This table collects calculated band gap and shortest interatomic distance for 9 crystals of space group Pnnm. The calculations were carried out in the unnamed plane-wave code with PBEsol. The column for mean atomic mass follows from the formula alone and did not need any calculation. As is usual for PBEsol, the band gaps obtained are likely to be smaller than measured ones.

```
crystal,band gap (eV),shortest distance (Å),mean atomic mass (u)
FeAs2,0.2,2.327,68.6
Bi2SO2,0.8,2.278,96.4
NiS2,0.0,2.099,40.9
Co2C,0.0,1.877,43.3
FeP2,0.4,2.214,39.3
RuSb2,0.0,2.617,114.9
MgB2C2,1.2,1.572,14.0
OsSb2,0.3,2.624,144.6
RuP2,0.5,2.239,54.3
```

I could not find a clear connection between the band gap and the mean atomic mass in these results.